**Band gap and volume per atom for a set of crystals that contain arsenic**

For 10 crystals that contain arsenic, we calculated the band gap and volume per atom with optPBE-vdW, using VASP. The results are collected in the table. Unlike the other columns, the mean atomic mass comes straight from the formula and not from the calculations.

| crystal | band gap (eV) | volume per atom (Å³) | mean atomic mass (u) |
|---|---|---|---|
| Cs2Ca2SbAs (P4mm) | 1.6 | 40.555 | 90.44 |
| Cs4Ca4SbAs2P (I4mm) | 1.6 | 38.574 | 82.88 |
| Cs2Ca2AsP (P4mm) | 1.6 | 36.229 | 75.31 |
| In3SbAsP (Cm) | 0.0 | 31.003 | 95.35 |
| Zn2SiSnAs4 (I-4) | 0.2 | 24.615 | 72.16 |
| GaAs (zinc blende) | 0.0 | 24.060 | 72.32 |
| As4SeS (P-3m1) | 0.0 | 22.615 | 68.45 |
| Al2BAs3 (Imm2) | 0.9 | 20.327 | 48.26 |
| CsZn4AsN2 (P4/mmm) | 0.0 | 18.310 | 62.17 |
| B3SbAsP (Cm) | 0.8 | 14.697 | 43.35 |

The mean atomic mass and the volume per atom tend to move together in this table, although not every pair of crystals follows the pattern. Not every pair fits. Take In3SbAsP (mean atomic mass 95.35 u, volume per atom 31.003 Å³) and Cs4Ca4SbAs2P (mean atomic mass 82.88 u, volume per atom 38.574 Å³): In3SbAsP has the higher mean atomic mass, yet its volume per atom is smaller. Among the crystals in the table, 3 contain calcium. Their mean volume per atom is 38.453 Å³, compared with 22.232 Å³ for all others.

Whether all of these crystals can be made is not something these calculations can show. Some exist only as computed structures.